# Films with (10-10) faces: ionisation energy and band gap

This table holds calculated ionisation energy and band gap for 11 films with (10-10) faces. The method was r2SCAN+rVV10, and the program was the unnamed code.

| crystal | crystal structure | film | ionisation energy (eV) | band gap (eV) |
|---|---|---|---|---|
| Ba4CdHgSn2(10-10) | R-3m | 3.5 Å | 2.589 | 0.242 |
| SrNiO3(10-10) | P6_3mc | 18.5 Å | 4.494 | 1.603 |
| SnPb2Te2Se(10-10) | P-3m1 | 11.8 Å | 4.573 | 0.573 |
| AlInCu2O4(10-10) | P-3m1 | 8.1 Å | 4.840 | 0.638 |
| K2Ge2Pb2O7(10-10) | P-3 | 10.0 Å | 5.050 | 2.815 |
| In6SbAs2P3(10-10) | P31m | 12.8 Å | 5.173 | 1.186 |
| AlAs(10-10) | – | 14 Å, As at the surface | 5.622 | 1.812 |
| AlInO3(10-10) | P6_3/mmc | 8.5 Å | 5.939 | 1.966 |
| AlP(10-10) | wurtzite | 6.7 Å | 5.995 | 2.147 |
| CdS(10-10) | wurtzite | 10.7 Å | 6.206 | 1.843 |
| ZrGe2O6(10-10) | P-31m | 12.7 Å | 7.474 | 3.386 |

ZrGe2O6(10-10) has the largest band gap in the table, 3.386 eV. The smallest belongs to Ba4CdHgSn2(10-10), with 0.242 eV. Crystals with a larger band gap mostly have a higher ionisation energy as well.

An exception is K2Ge2Pb2O7(10-10). Its band gap, 2.815 eV, is larger than that of CdS(10-10), 1.843 eV, but its ionisation energy, 5.050 eV, is lower than the 6.206 eV of CdS(10-10). The tendency likewise fails for SrNiO3(10-10) against AlInCu2O4(10-10): a larger band gap (1.603 eV against 0.638 eV) goes with a lower ionisation energy (4.494 eV against 4.840 eV).